Crystals that contain beryllium: shear modulus and volume per atom

Using VASP 6.6.1 with PBEsol, the shear modulus and volume per atom were calculated for 12 crystals that contain beryllium. The table below shows what came out.

```json
[
  {"crystal": "HfBeAg2S4 (I-42m)", "shear modulus (GPa)": 11.1, "volume per atom (Å³)": 20.42},
  {"crystal": "BeRh (CsCl type)", "shear modulus (GPa)": 114.4, "volume per atom (Å³)": 10.44},
  {"crystal": "BeHgS2 (P6_3mc)", "shear modulus (GPa)": 29.0, "volume per atom (Å³)": 19.22},
  {"crystal": "BeSe (NiAs type)", "shear modulus (GPa)": 30.9, "volume per atom (Å³)": 14.48},
  {"crystal": "BaBe2P2 (I4/mmm)", "shear modulus (GPa)": 51.4, "volume per atom (Å³)": 17.42},
  {"crystal": "BeCdTeSe (Pmm2)", "shear modulus (GPa)": 24.0, "volume per atom (Å³)": 24.82},
  {"crystal": "BaBe2As2 (I4/mmm)", "shear modulus (GPa)": 41.5, "volume per atom (Å³)": 19.15},
  {"crystal": "BeCu (CsCl type)", "shear modulus (GPa)": 75.8, "volume per atom (Å³)": 9.47},
  {"crystal": "BeMoO4 (I-4)", "shear modulus (GPa)": 27.2, "volume per atom (Å³)": 19.73},
  {"crystal": "Zn3Be3Te2Se3S (P31m)", "shear modulus (GPa)": 34.4, "volume per atom (Å³)": 20.80},
  {"crystal": "MnBe3Se4 (P-43m)", "shear modulus (GPa)": 33.0, "volume per atom (Å³)": 18.66},
  {"crystal": "BeCd2Se3 (P3m1)", "shear modulus (GPa)": 18.5, "volume per atom (Å³)": 24.30}
]
```

Among these crystals, the shear modulus is highest for BeRh, where it reaches 114.4 GPa. It is lowest for HfBeAg2S4, at 11.1 GPa. Comparing any two crystals in the table, the one with the larger volume per atom will usually have the lower shear modulus. This is a general pattern rather than a rule without exceptions. BaBe2As2 does not follow this pattern. Its volume per atom of 19.15 Å³ is larger than the 14.48 Å³ of BeSe, yet its shear modulus, 41.5 GPa, is higher than that of BeSe (30.9 GPa). Let us look at one more case that does not follow the pattern. For Zn3Be3Te2Se3S the volume per atom is 20.80 Å³ and for BeHgS2 it is 19.22 Å³, so Zn3Be3Te2Se3S has the larger volume per atom. Even so, its shear modulus of 34.4 GPa is higher than the value of 29.0 GPa for BeHgS2.